### Crystals of space group I4_1/a that contain oxygen compared by lattice parameter c, elastic constant C44, heat capacity at 300 K and density

This table holds lattice parameter c, elastic constant C44, heat capacity at 300 K and density for 9 crystals of space group I4_1/a that contain oxygen. The values come from PET-OMAD-S calculations run in UPET.

```
crystal    c (Å)  C44 (GPa)  isobaric heat capacity at 300 K (J/(K·mol of atoms))  density (g/cm³)
CaWO4    11.2582         28                                                  19.2            6.223
BaWO4    12.5677         26                                                  19.8            6.446
ZrSiO4   10.4634         91                                                  16.8            5.191
ZrHfO4   10.3396         35                                                  19.5            8.413
HfGeO4   10.4540         78                                                  18.3            8.531
GeSnO4   10.6819         33                                                  18.6            6.816
SnSiO4   10.6950         52                                                  17.1            5.976
SrWO4    11.8296         30                                                  19.5            6.438
BaMoO4   12.6499         26                                                  19.9            5.000
```

Crystals with a higher elastic constant C44 mostly have a lower heat capacity at 300 K. The tendency does not hold for ZrHfO4 and CaWO4. The elastic constant C44 of ZrHfO4 is higher, at 35 GPa against 28 GPa, but its heat capacity at 300 K is higher: 19.5 J/(K·mol of atoms) against 19.2 J/(K·mol of atoms). Averaged over the 3 crystals that contain tungsten, the elastic constant C44 is 28 GPa, against 52 GPa for the rest. The elastic constant C44 shows no steady trend along CaWO4 28 GPa, SrWO4 30 GPa, BaWO4 26 GPa, although only one element is replaced, down its group.